**Formation energy and band gap for crystals of space group Amm2 that contain nitrogen**

I calculated the formation energy and band gap of 7 crystals of space group Amm2 that contain nitrogen with rVV10, using VASP, and put the results in the table below. The mean atomic mass column comes straight from the chemical formula, not from the calculations.

```
crystal  mean atomic mass (u)  formation energy (eV/atom)  band gap (eV)
Al2BN3                   17.8                       -1.07          2.446
AlB2N3                   15.1                       -1.01          2.393
ScB3N4                   16.7                       -0.60          0.222
B4AsN3                   20.0                       -0.28          0.151
BSbN2                    40.1                        0.26          0.000
B3SbN4                   26.3                       -0.13          0.000
B4SbN3                   25.9                       -0.05          0.000
```

The mean band gap is 0.000 eV among the 3 crystals that contain antimony, against 1.303 eV among those that don't. I see a tendency for a larger band gap to come with a lower formation energy, with a few entries that don't follow it.